# Films that contain phosphorus: mean nearest-neighbour distance and surface energy

Calculations with SevenNet-0 in SevenNet gave the mean nearest-neighbour distance and surface energy of 18 films that contain phosphorus. The table below shows the results.

<table>
<tr><th>crystal</th><th>crystal structure</th><th>film</th><th>mean nearest-neighbour distance (Å)</th><th>surface energy (J/m²)</th></tr>
<tr><td>Si2P2O(010)</td><td>Cmc2_1</td><td>6.4 Å</td><td>1.92</td><td>0.303</td></tr>
<tr><td>AlGaPN(11-20)</td><td>P3m1</td><td>5.3 Å</td><td>1.98</td><td>0.519</td></tr>
<tr><td>CdSiP2(11-20)</td><td>R3m</td><td>7.8 Å</td><td>2.28</td><td>0.172</td></tr>
<tr><td>Ga5SbP4(100)</td><td>I-4m2</td><td>3.9 Å</td><td>2.34</td><td>0.469</td></tr>
<tr><td>GaP(10-10)</td><td>wurtzite</td><td>10.0 Å</td><td>2.34</td><td>0.633</td></tr>
<tr><td>Ru2AsP(010)</td><td>Pmn2_1</td><td>11.2 Å</td><td>2.34</td><td>1.113</td></tr>
<tr><td>SrCo2P2(101)</td><td>I4/mmm</td><td>3.5 Å</td><td>2.34</td><td>0.921</td></tr>
<tr><td>LaCo2P2(101)</td><td>I4/mmm</td><td>10.6 Å</td><td>2.36</td><td>0.928</td></tr>
<tr><td>ZrP2(010)</td><td>Pnma</td><td>5.3 Å</td><td>2.38</td><td>1.117</td></tr>
<tr><td>Al3GaAs3P(010)</td><td>Cm</td><td>10.0 Å</td><td>2.40</td><td>0.635</td></tr>
<tr><td>MoP(11-20)</td><td>WC type</td><td>8.0 Å</td><td>2.41</td><td>1.504</td></tr>
<tr><td>WP(100)</td><td>Pnma</td><td>5.8 Å</td><td>2.42</td><td>1.870</td></tr>
<tr><td>NbP(110)</td><td>I4_1md</td><td>7.0 Å</td><td>2.45</td><td>1.677</td></tr>
<tr><td>GaIn2P3(100)</td><td>I-4m2</td><td>6.1 Å</td><td>2.47</td><td>0.569</td></tr>
<tr><td>TaNb2P3(11-20)</td><td>P-6m2</td><td>10.0 Å</td><td>2.50</td><td>1.840</td></tr>
<tr><td>Ta2AsP(010)</td><td>Imm2</td><td>3.4 Å</td><td>2.51</td><td>1.540</td></tr>
<tr><td>TaNbAsP(100)</td><td>Imm2</td><td>6.7 Å</td><td>2.53</td><td>1.802</td></tr>
<tr><td>KMnP(100)</td><td>P4/nmm</td><td>3.8 Å</td><td>2.56</td><td>0.638</td></tr>
</table>

WP(100) has the highest surface energy in the table (1.870 J/m²). The lowest belongs to CdSiP2(11-20) (0.172 J/m²). The surface energy and the mean nearest-neighbour distance tend to rise together. A higher surface energy usually goes with a larger mean nearest-neighbour distance.

Ru2AsP(010) and GaIn2P3(100) are an exception. Ru2AsP(010) has the higher surface energy (1.113 J/m² against 0.569 J/m²). Yet its mean nearest-neighbour distance is smaller, at 2.34 Å against 2.47 Å. WP(100) and KMnP(100) likewise depart from the pattern. Although WP(100) has a higher surface energy (1.870 J/m² versus 0.638 J/m²), its mean nearest-neighbour distance is smaller (2.42 Å versus 2.56 Å). The table holds 3 crystals that contain niobium. The mean surface energy is 1.773 J/m² for these and 0.862 J/m² for the rest.